This brief covers 10 crystals of three elements. For each, it gives effective electron mass and effective hole mass. The values come from r2SCAN calculations run in VASP 6.6.1.

```
crystal,electron mass (mₑ),hole mass (mₑ)
Ga3AlAs4 (P-43m),0.077,0.158
NaCdSb (P4/nmm),0.203,0.175
Sc7InN8 (Cmmm),0.282,0.395
KNbSe3 (R3m),0.423,0.517
Rb2Pt3Se4 (Fmmm),0.679,0.753
CsRbH2 (P4/mmm),0.495,0.771
Cd3PbS4 (R3m),0.294,1.180
SrCa2N2 (P-3m1),0.278,1.467
HfWO5 (Pm),0.744,2.197
SnTe2O6 (Pa-3),0.539,7.712
```

SnTe2O6 has the largest effective hole mass in the table: 7.712 mₑ. Ga3AlAs4 has the smallest: 0.158 mₑ. The trend is positive. A larger effective hole mass usually comes with a larger effective electron mass. SrCa2N2 and KNbSe3 form an exception. SrCa2N2 has a larger effective hole mass (1.467 mₑ against 0.517 mₑ). Its effective electron mass is smaller all the same (0.278 mₑ against 0.423 mₑ). The tendency also breaks for Cd3PbS4 and Rb2Pt3Se4. Cd3PbS4 leads in effective hole mass with 1.180 mₑ to 0.753 mₑ. Its effective electron mass of 0.294 mₑ is nonetheless smaller than the 0.679 mₑ found for Rb2Pt3Se4.